Calculated effective hole mass and volume per atom for crystals that contain indium

The table below lists the effective hole mass and volume per atom of 13 crystals that contain indium, all calculated with LDA in SIESTA.

\begin{tabular}{lrrr}
\hline
crystal & structure & hole mass (mₑ) & volume per atom (Å³) \\
\hline
Al3In2As3P2 & R3m & 0.2 & 23.506 \\
GaInP2 & P-4m2 & 0.2 & 22.439 \\
In3Se2S & Cm & 0.1 & 27.242 \\
Al3InSbAs3 & Cm & 0.2 & 25.289 \\
AlGaInAs3 & Imm2 & 0.1 & 24.210 \\
InI & Cmcm & 0.2 & 33.660 \\
Al2InB3N6 & P3m1 & 1.1 & 8.688 \\
Ga3InS4 & P3m1 & 0.3 & 21.720 \\
Ca2In2O5 & C2/c & 0.7 & 13.198 \\
AlInS3 & R32 & 0.6 & 19.303 \\
Al2In4As3P3 & Cm & 0.1 & 24.601 \\
Al2Ga2InP5 & Cm & 0.3 & 21.006 \\
MgAlInO4 & R3m & 2.5 & 10.992 \\
\hline
\end{tabular}

The volume per atom is largest for InI, at 33.660 Å³, and smallest for Al2InB3N6, at 8.688 Å³. Compare the effective hole mass with the volume per atom: where the first is larger, the second is usually smaller. A counterexample is found in InI and AlGaInAs3: 0.2 mₑ against 0.1 mₑ in effective hole mass, so InI has the larger effective hole mass, but 33.660 Å³ against 24.210 Å³ in volume per atom, so its volume per atom is larger. With LDA, volumes are usually a little smaller than measured, so the densities are a little too high.